This memo covers 10 films that contain ruthenium. For each, work function and mean nearest-neighbour distance were calculated with PBE, using the unnamed code.

| crystal | crystal structure | film | work function (eV) | mean nearest-neighbour distance (Å) |
|---|---|---|---|---|
| IrRu2(001) | C2/m | 12.5 Å | 5.0 | 2.6204 |
| AlRu(110) | – | 11 Å, Al at the surface | 4.7 | 2.5858 |
| Al3Ru5Ge2(110) | – | 11 Å, Ge at the surface | 4.7 | 2.5941 |
| Ru2SiGe(100) | P2_1 | 14.4 Å | 4.6 | 2.4388 |
| LuRu2Si2(100) | I4/mmm | 4.2 Å | 4.4 | 2.4762 |
| NiRu5(100) | Pmn2_1 | 4.1 Å | 4.4 | 2.4582 |
| ZrNiRuSi2(100) | I-4m2 | 3.8 Å | 4.4 | 2.3315 |
| GdPdRuSi2(100) | I-4m2 | 4.1 Å | 4.1 | 2.4375 |
| Zr3RuW2Si3(010) | Amm2 | 18.3 Å | 3.9 | 2.5992 |
| Zr3VRu3Si2(10-10) | P-62m | 22.9 Å | 3.5 | 2.5983 |

The mean nearest-neighbour distance of IrRu2(001) is the largest in the set (2.6204 Å). The mean nearest-neighbour distance of ZrNiRuSi2(100) is the smallest (2.3315 Å). There is no clear trend between the mean nearest-neighbour distance and the work function here. With 2.5941 Å and 2.5983 Å, Al3Ru5Ge2(110) and Zr3VRu3Si2(10-10) match in mean nearest-neighbour distance. In work function they differ, at 4.7 eV and 3.5 eV.